**Outward shift of the neighbours, defect formation energy, density of states near the Fermi level and maximum shift of a host atom for a set of point defects in crystals that contain tantalum**

Listed below are 15 point defects in crystals that contain tantalum. For each, the outward shift of the neighbours, defect formation energy, density of states near the Fermi level and maximum shift of a host atom were obtained by calculation with PBE in VASP.

| crystal | crystal structure | defect | mean outward shift of neighbours (Å) | defect formation energy (eV) | DOS within 0.4 eV of the Fermi level (states/eV per atom) | max. shift of a host atom (Å) |
|---|---|---|---|---|---|---|
| TaC | P3m1 | Ta vacancy (site 1 of 5), cell of 29 atoms | 0.2 | 3.768 | 0.396 | 0.3 |
| ZrTa4C5 | C2/m | C vacancy (next to 6 Ta), cell of 29 atoms | 0.1 | 0.513 | 0.306 | 0.1 |
| TiTaNbC3 | I4mm | C vacancy (next to 1 Nb, 4 Ta and 1 Ti), cell of 29 atoms | 0.1 | 0.394 | 0.324 | 0.1 |
| ZrTaC2 | P4/mmm | C vacancy (next to 2 Ta and 4 Zr), cell of 31 atoms | 0.1 | 0.944 | 0.279 | 0.2 |
| TaW2Si6 | Fmmm | Si-on-W antisite, cell of 27 atoms | 0.0 | 3.717 | 0.267 | 0.2 |
| Ti3TaSi4 | Pmmm | Si-on-Ti antisite (site 2 of 3), cell of 32 atoms | 0.0 | 1.358 | 0.577 | 0.3 |
| TiTaSi2 | R-3m | Ta-on-Ti antisite, cell of 28 atoms | 0.0 | 0.861 | 0.584 | 0.0 |
| Ta2NbC3 | I4/mmm | Nb-on-Ta antisite, cell of 30 atoms | 0.0 | 0.046 | 0.316 | 0.0 |
| ZrTa3Si2 | Pmc2_1 | Zr-on-Ta antisite (next to 4 Si, 7 Ta and 4 Zr), cell of 24 atoms | 0.0 | -0.302 | 0.576 | 0.0 |
| TaMoN | P4/nmm | Mo vacancy, cell of 23 atoms | 0.0 | 3.018 | 0.404 | 0.1 |
| TaVC2 | R-3m | Ta vacancy, cell of 27 atoms | 0.0 | 4.151 | 0.389 | 0.1 |
| TaNbCN | R3m | N vacancy, cell of 27 atoms | 0.0 | 1.246 | 0.329 | 0.1 |
| HfTa2C3 | P-3m1 | Ta-on-Hf antisite, cell of 24 atoms | 0.0 | 0.935 | 0.304 | 0.0 |
| Ti2TaAl11Ni2 | P4mm | Al vacancy (site 7 of 7), cell of 31 atoms | -0.1 | 0.369 | 0.421 | 0.1 |
| HfTiTa2Si8 | Pm | Ta vacancy (site 1 of 2), cell of 23 atoms | -0.1 | 1.100 | 0.267 | 0.1 |

Averaged over the 8 crystals that contain carbon, the density of states near the Fermi level is 0.330 states/eV per atom, compared with 0.442 states/eV per atom for the others. For the crystals in the table, the density of states near the Fermi level does not follow the maximum shift of a host atom in any evident way. Each defect is neutral, and its energy is computed for atoms exchanged with the pure elements.